Using SIESTA 5.4.2 with PBE, we calculated the Fermi velocity and density of states at the Fermi level of 7 crystals of space group P-6m2, and the results are collected in the table.

| crystal | mean Fermi velocity (×10⁵ m/s) | DOS at the Fermi level (states/eV per atom) |
|---|---|---|
| TaAlW | 4.786 | 0.611 |
| Cd2BiBr | 5.578 | 0.479 |
| ZrTiGe2 | 3.558 | 0.868 |
| Cu2BiBr | 5.661 | 0.311 |
| HfTiGe2 | 4.073 | 0.763 |
| TiAlW | 4.909 | 0.462 |
| NbAlW | 4.399 | 0.676 |

- Among all entries, ZrTiGe2 shows the highest density of states at the Fermi level (0.868 states/eV per atom) and Cu2BiBr the lowest (0.311 states/eV per atom).
- In general, a higher Fermi velocity goes with a lower density of states at the Fermi level in this table.
- For Cd2BiBr (Fermi velocity 5.578 ×10⁵ m/s, density of states at the Fermi level 0.479 states/eV per atom) and TiAlW (Fermi velocity 4.909 ×10⁵ m/s, density of states at the Fermi level 0.462 states/eV per atom), the tendency fails: the higher Fermi velocity belongs to Cd2BiBr, yet its density of states at the Fermi level is higher.